Calculations with PBEsol in SIESTA 5.4.2 yield the minimum direct gap and effective electron mass of the 12 crystals of two elements in the table. Structural relaxation had been carried out separately, with PBE.

```
crystal  structure  minimum direct gap (eV)  electron mass (mₑ)
Nb2O5         C2/c                     2.55                1.14
Ta3N5         Cmcm                     1.37                0.38
Si3N4       P6_3/m                     4.21                0.49
Si13Ge         R3m                     1.27                0.26
Ta2O5           Cm                     2.97                2.28
SnO2          Pa-3                     0.41                0.09
TiO2          Pnma                     3.09                2.17
GeO2          Pnma                     2.69                0.38
Ta2O5         Pmmn                     2.83                0.44
TeSe2     P4_32_12                     0.88                0.22
Ta2O5         Pmm2                     2.53                0.55
ZrO2          Pnma                     4.09                0.74
```

In the table, the largest minimum direct gap belongs to Si3N4 (4.21 eV) and the smallest minimum direct gap to SnO2 (0.41 eV). A larger effective electron mass mostly goes with a larger minimum direct gap. A counterexample is Nb2O5, whose effective electron mass of 1.14 mₑ is larger than the 0.49 mₑ of Si3N4, while its minimum direct gap, 2.55 eV, is smaller than the 4.21 eV found for Si3N4. The comparison of Ta2O5 (Cm) with ZrO2 runs counter to the tendency as well: a larger effective electron mass, 2.28 mₑ as opposed to 0.74 mₑ, goes with a minimum direct gap that is smaller, 2.97 eV as opposed to 4.09 eV.